Below are the densities of states near the Fermi level for 19 crystals that contain copper, calculated with PBE as implemented in VASP. These calculations start from structures that had already been relaxed with PBEsol. The mean atomic mass does not depend on the calculations at all, as it is fixed by the formula.

| crystal | mean atomic mass (u) | DOS within 0.2 eV of the Fermi level (states/eV per atom) |
|---|---|---|
| Al2CuAg (P-6m2) | 56.34 | 0.251 |
| Al4Cu3Pt (P4/mmm) | 61.71 | 0.259 |
| CuAg5Sn2 (Pm) | 105.04 | 0.260 |
| CuAuPd2Sn2 (P-3m1) | 118.46 | 0.265 |
| Cu3Au (R-3m) | 96.90 | 0.299 |
| AlCu (R-3m) | 45.26 | 0.307 |
| SrCu2Ge2 (I4/mmm) | 71.99 | 0.312 |
| Al4Cu (I4/m) | 34.29 | 0.355 |
| In2CuSn (P2_1/m) | 102.97 | 0.395 |
| NiCu2Ag (Cm) | 73.41 | 0.513 |
| La2VCuS6 (Fm-3m) | 58.47 | 0.560 |
| Rb2Cu2Br3Cl3 (Cm) | 64.41 | 0.673 |
| Sc2V2CoCu (P4/mmm) | 52.38 | 0.749 |
| InFeCuMo (P4mm) | 82.54 | 0.779 |
| TiVCu3Pb3 (P4mm) | 113.88 | 0.781 |
| Co3Cu2 (C2/m) | 60.78 | 1.010 |
| Nb3AlCuMo3 (R3) | 82.14 | 1.017 |
| ZrCu (R-3m) | 77.39 | 1.063 |
| CuRu2 (I4/mcm) | 88.56 | 1.103 |

The density of states near the Fermi level spans from 0.251 states/eV per atom for Al2CuAg up to 1.103 states/eV per atom for CuRu2. Comparing the mean atomic mass with the density of states near the Fermi level row by row, no consistent pattern shows up. Despite a very similar mean atomic mass, 61.71 u and 60.78 u, the density of states near the Fermi level of Al4Cu3Pt (0.259 states/eV per atom) is clearly different from that of Co3Cu2 (1.010 states/eV per atom).